This table holds calculated density and volume per atom for 12 crystals of space group Immm. The method was PBE, run in VASP. Unlike the other columns, the mean atomic mass is fixed by the formula. It was not calculated.

```
crystal    density (g/cm³)  volume per atom (Å³)  mean atomic mass (u)
TaN                  14.97                  10.8                    97
La3N2                 6.57                  22.5                    89
Zr4Ag                 6.36                  24.7                    95
La2AlCo2C             6.27                  19.2                    72
GaAuC2N2              6.08                  14.5                    53
Ga2SnO2               5.86                  16.4                    58
Ga3BAs2               5.64                  18.1                    62
AlIn2B2As             4.96                  19.7                    59
MgB2Te4               3.87                  34.1                    79
Ba3B2                 3.85                  37.4                    87
Si4N                  2.42                  17.3                    25
Si2N                  2.08                  18.7                    23
```

The mean atomic mass tends to follow the density. It is mostly higher where the density is higher. Check GaAuC2N2 and Ba3B2 for yourself. GaAuC2N2 has the higher density (6.08 g/cm³, against 3.85 g/cm³ for Ba3B2), yet its mean atomic mass (53 u) is lower than that of Ba3B2 (87 u). Density is mean atomic mass divided by volume per atom. Ba3B2 has the higher mean atomic mass. Its volume per atom is also larger, 37.4 Å³ against 14.5 Å³ for GaAuC2N2. The volume difference is large enough to make Ba3B2 the less dense crystal. The density is highest for TaN and lowest for Si2N. The values are 14.97 g/cm³ and 2.08 g/cm³.